**Lattice parameter a, minimum direct gap, effective electron mass and effective hole mass, crystals of space group Pnma**

The table lists lattice parameter a, minimum direct gap, effective electron mass and effective hole mass for 7 crystals of space group Pnma, calculated with r2SCAN+rVV10 in the unnamed plane-wave code.

```
crystal,a (Å),minimum direct gap (eV),electron mass (mₑ),hole mass (mₑ)
AsPO4,8.30,5.5,1.21,3.53
CO2,8.96,7.3,0.76,3.53
SnTeO4,9.01,2.2,1.02,1.78
Se2C,8.64,2.4,1.24,1.08
GeS,10.61,1.3,0.30,1.02
Te2C,9.09,1.1,0.80,0.58
Sc2Se3,10.55,0.4,0.56,0.55
```

For the 3 crystals that contain oxygen, mean effective hole mass is 2.95 mₑ. For all others it is 0.81 mₑ. On the whole, minimum direct gap follows effective hole mass: the larger the effective hole mass, the larger the minimum direct gap, with exceptions. SnTeO4 and Se2C go against this: SnTeO4 has the larger effective hole mass (1.78 mₑ against 1.08 mₑ) but the smaller minimum direct gap (2.2 eV against 2.4 eV).